Listed are 14 crystals that contain titanium with their transverse speed of sound and mean nearest-neighbour distance, each calculated with SevenNet-l3i5 in SevenNet 0.13.0.

| crystal | structure | transverse speed of sound (km/s) | mean nearest-neighbour distance (Å) |
|---|---|---|---|
| TiV4CN4 | P3m1 | 5.11 | 2.0537 |
| TiTaV2C4 | P2/c | 4.49 | 2.1124 |
| Ti3InN2 | P6_3/mmc | 3.65 | 2.2445 |
| TiTa2Mo2C5 | I4/mmm | 3.47 | 2.1627 |
| Ti2NbWO8 | Immm | 3.46 | 1.9981 |
| Sc3TiO6 | P-62m | 3.29 | 1.9731 |
| TiMn2SnO6 | R3 | 3.04 | 2.0169 |
| TiMoC | R3m | 3.01 | 2.1027 |
| TiAlBi2O6 | P4/mmm | 2.70 | 2.0747 |
| Hf7TiC5 | Cm | 2.70 | 2.2196 |
| ZrTi2NbO8 | C222 | 2.69 | 2.0052 |
| TiIn2Co5N2 | I4/mmm | 2.56 | 2.1021 |
| TiGe2S2O4 | P1 | 2.29 | 1.8724 |
| Ti4TaAlGa4 | C2/m | 2.07 | 2.7903 |

The transverse speed of sound of TiV4CN4, 5.11 km/s, is the highest in the table, and that of Ti4TaAlGa4, 2.07 km/s, is the lowest. No evident pattern links the mean nearest-neighbour distance to the transverse speed of sound among these crystals.